The density and formation energy in the following table were computed in VASP 6.6.1 with r2SCAN, for 7 crystals of space group P4/mmm.

```
crystal     density (g/cm³)  formation energy (eV/atom)
Al7Cu2Ru5              7.39                     -0.6432
LuPb2AsSe6             6.59                     -0.3993
Ba2ZrTaO6              7.46                     -3.4043
Ba2GeSnO6              7.12                     -2.4410
CsPbIF2                5.15                     -2.0909
Cd2SeS                 6.42                     -0.6645
CsLiNb2O6              5.36                     -2.5750
```

In this table, the density and the formation energy are not related in any clear way. The density is almost the same for Al7Cu2Ru5 and Ba2ZrTaO6, 7.39 g/cm³ and 7.46 g/cm³, while the formation energy differs clearly, -0.6432 eV/atom against -3.4043 eV/atom. The lowest density belongs to CsPbIF2, at 5.15 g/cm³. The highest belongs to Ba2ZrTaO6, at 7.46 g/cm³.